We calculated the mean nearest-neighbour distance, formation energy and density of states near the Fermi level of 15 crystals of space group C2/m with r2SCAN, using VASP. The results are listed below. No calculation is needed for the mean atomic mass, since the formula determines it. Keep in mind that such calculations do not show whether a crystal can be made. Some of the crystals listed exist only on paper.

| crystal | mean nearest-neighbour distance (Å) | mean atomic mass (u) | formation energy (eV/atom) | DOS within 0.2 eV of the Fermi level (states/eV per atom) |
|---|---|---|---|---|
| ZrTi2TaN4 | 2.13 | 52.99 | -1.7256 | 0.4 |
| Ti2NbVN4 | 2.07 | 36.95 | -1.5812 | 0.4 |
| ZnSnO2 | 2.09 | 54.02 | -1.1982 | 0.1 |
| TiTa2NbC4 | 2.20 | 68.84 | -0.8375 | 0.3 |
| Nb4V2C3 | 2.12 | 56.62 | -0.5576 | 0.4 |
| ZrTi2MoSi4 | 2.52 | 49.41 | -0.5484 | 0.5 |
| NbAl6W | 2.68 | 54.83 | -0.3152 | 0.4 |
| HfW2Si6 | 2.62 | 79.41 | -0.2950 | 0.2 |
| TiTaAl2C4 | 2.15 | 41.35 | -0.2718 | 0.3 |
| Nb3Mo4 | 2.75 | 94.65 | -0.1253 | 0.5 |
| Cu3BiTe4 | 2.70 | 113.75 | -0.0144 | 0.4 |
| Mg4Ni3 | 2.46 | 39.04 | -0.0110 | 0.6 |
| W2Mo3 | 2.74 | 131.11 | -0.0017 | 0.5 |
| Cd3Os4Si3 | 2.52 | 118.24 | 0.0761 | 0.7 |
| InSb | 3.22 | 118.29 | 0.1358 | 0.5 |

The mean nearest-neighbour distance and the formation energy tend to rise together: a larger mean nearest-neighbour distance usually comes with a higher formation energy. NbAl6W and Mg4Ni3 run counter to this tendency. The mean nearest-neighbour distance of NbAl6W (2.68 Å) exceeds that of Mg4Ni3 (2.46 Å), whereas the formation energy of NbAl6W (-0.3152 eV/atom) is lower than that of Mg4Ni3 (-0.0110 eV/atom). Likewise, the formation energy of Nb3Mo4 is lower than that of Cd3Os4Si3 (-0.1253 eV/atom against 0.0761 eV/atom), even though Nb3Mo4 has the larger mean nearest-neighbour distance, 2.75 Å against 2.52 Å. With a mean nearest-neighbour distance of 2.13 Å for ZrTi2TaN4 and 2.12 Å for Nb4V2C3, the two are close, yet their formation energies differ: -1.7256 eV/atom against -0.5576 eV/atom. InSb has the largest mean nearest-neighbour distance in the table, 3.22 Å, and Ti2NbVN4 has the smallest mean nearest-neighbour distance, 2.07 Å.